Point defects in crystals that contain silver: maximum shift of a host atom and outward shift of the neighbours

Each of the 18 point defects in crystals that contain silver in this table has its maximum shift of a host atom and outward shift of the neighbours given, calculated with PET-OMAD-S in UPET.

\begin{tabular}{lrrrr}
\hline
crystal & crystal structure & defect & max. shift of a host atom (Å) & mean outward shift of neighbours (Å) \\
\hline
Li3Ag3Sn2 & Pmm2 & Sn vacancy (site 1 of 2), −1\% biaxial strain in the (001) plane, cell of 31 atoms & 0.15 & -0.022 \\
MgCdAg2 & Heusler & Cd-on-Ag antisite, cell of 32 atoms & 0.07 & 0.049 \\
ScZrAgS4 & Imma & S vacancy (next to 1 Ag, 1 Sc and 2 Zr), cell of 27 atoms & 1.67 & -0.380 \\
Ag2Au7 & P-31m & Ag vacancy, cell of 26 atoms & 0.05 & -0.039 \\
Al3CuAg2 & P3m1 & Cu vacancy, cell of 23 atoms & 0.10 & -0.044 \\
Li3Ag & Fm-3m & Ag vacancy, cell of 31 atoms & 0.20 & -0.058 \\
AlCu2Ag & P3m1 & Cu-on-Al antisite, cell of 36 atoms & 0.05 & -0.027 \\
Ti2Ag & I4/mmm & Ag-on-Ti antisite, cell of 27 atoms & 0.06 & 0.011 \\
Hf4Al6AgAu & C2/m & Al vacancy (next to 2 Ag and 4 Al), cell of 35 atoms & 0.14 & -0.114 \\
MgAg & R-3m & Ag vacancy, cell of 31 atoms & 0.08 & -0.008 \\
AgSnSe2 & R-3m & Se-on-Sn antisite, cell of 28 atoms & 0.09 & -0.084 \\
AgPt3 & Cmmm & Ag vacancy, +0.5\% biaxial strain in the (110) plane, cell of 31 atoms & 0.07 & -0.070 \\
Cu3AgPt & R3m & Ag-on-Pt antisite, cell of 35 atoms & 0.02 & 0.013 \\
InAgAu3 & P3m1 & Au vacancy (next to 3 Ag, 6 Au and 2 In), cell of 29 atoms & 0.52 & -0.139 \\
AgAuTe4 & P2/c & Ag-on-Au antisite, cell of 24 atoms & 0.05 & 0.046 \\
Nb3Ag & P2/m & Nb vacancy (site 1 of 2), cell of 31 atoms & 0.11 & -0.028 \\
Al5Cu2AgIr2 & Cm & Al vacancy (next to 2 Ag, 2 Al, 3 Cu and 3 Ir), cell of 29 atoms & 0.31 & -0.034 \\
Ag2O & Pn-3m & Ag vacancy, cell of 47 atoms & 0.30 & -0.301 \\
\hline
\end{tabular}

The maximum shift of a host atom ranges from 0.02 Å for the Ag-on-Pt antisite in Cu3AgPt up to 1.67 Å for the S vacancy in ScZrAgS4. Crystals with a larger maximum shift of a host atom mostly have a smaller outward shift of the neighbours. The Sn vacancy in Li3Ag3Sn2 and the Ag vacancy in AgPt3 go against this. The Sn vacancy in Li3Ag3Sn2 has the larger maximum shift of a host atom, 0.15 Å to 0.07 Å, while its outward shift of the neighbours of −0.022 Å is larger than the −0.070 Å of the Ag vacancy in AgPt3.